### Results for crystals that contain iron: volume per atom, density and minimum direct gap

This page collects calculated volume per atom, density and minimum direct gap for 9 crystals that contain iron. The calculations used PBE as implemented in VASP. The column for mean atomic mass is taken from the formula of each crystal rather than calculated.

| crystal | structure | mean atomic mass (u) | volume per atom (Å³) | density (g/cm³) | minimum direct gap (eV) |
|---|---|---|---|---|---|
| SrMg2FeH8 | P-3m1 | 16.68 | 9.56 | 2.9 | 1.792 |
| CaZrFe2O6 | R32 | 33.90 | 11.33 | 5.0 | 0.821 |
| TaFeO4 | P2_1/c | 50.13 | 11.39 | 7.3 | 0.595 |
| Sr2FeH6 | Fm-3m | 26.35 | 11.47 | 3.8 | 1.307 |
| InFeO3 | R32 | 43.73 | 11.75 | 6.2 | 0.951 |
| ZrFe2PbO6 | R3 | 50.61 | 12.29 | 6.8 | 0.916 |
| LaFe2BiO6 | R3 | 55.56 | 12.56 | 7.3 | 0.854 |
| FePCl | Pmn2_1 | 40.76 | 15.49 | 4.4 | 0.661 |
| Cs2CdFeGe6N6 | Fm-3m | 59.62 | 30.89 | 3.2 | 1.608 |

SrMg2FeH8 has the largest minimum direct gap, at 1.792 eV. TaFeO4 has the smallest, at 0.595 eV. The minimum direct gap and the density tend to move in opposite directions: where the minimum direct gap is larger, the density is usually lower. ZrFe2PbO6 and FePCl break the pattern. ZrFe2PbO6 has the larger minimum direct gap, 0.916 eV to 0.661 eV, but its density is higher, 6.8 g/cm³ to 4.4 g/cm³. Averaged over the 5 crystals that contain oxygen, the minimum direct gap is 0.827 eV. For the rest it is 1.342 eV.